Band gap and density for a set of crystals that contain oxygen

Here we collect calculated values of the band gap and density for 19 crystals that contain oxygen. Every value comes from AM05 calculations run in SIESTA.

| crystal | structure | band gap (eV) | density (g/cm³) |
|---|---|---|---|
| K8TiPbO8 | P1 | 1.828 | 3.2 |
| AgSbO2 | C2/m | 1.523 | 6.3 |
| CdAl2O4 | spinel | 2.752 | 5.1 |
| MgZnO2 | P-4m2 | 1.994 | 4.2 |
| BaSrTiNbO6 | F-43m | 0.000 | 6.0 |
| NaLiTi4O8 | F-43m | 0.000 | 3.8 |
| HfTiO4 | P-4m2 | 2.373 | 7.8 |
| SrHfO3 | R3m | 3.654 | 7.5 |
| NaO | CsCl type | 0.000 | 2.8 |
| Ba2LaNbO6 | C2/m | 3.062 | 6.3 |
| Zr2SiGeO8 | P-4m2 | 5.016 | 2.3 |
| ZnO | wurtzite | 1.006 | 5.7 |
| MgZn4O5 | I-4m2 | 1.244 | 5.1 |
| CuScO2 | R-3m | 2.319 | 4.6 |
| Li2InRhO4 | P-3m1 | 0.314 | 4.8 |
| TaSbO5 | P2/m | 0.241 | 6.4 |
| ZrSiO4 | F-43m | 5.417 | 2.2 |
| Al3GaO6 | Cm | 3.647 | 4.2 |
| Ba2TaAlO6 | P4/mmm | 0.801 | 7.5 |

We find no clear pattern linking the band gap to the density in this set. Of the crystals in the table, 3 contain barium. Their density averages 6.6 g/cm³, against 4.8 g/cm³ for the others.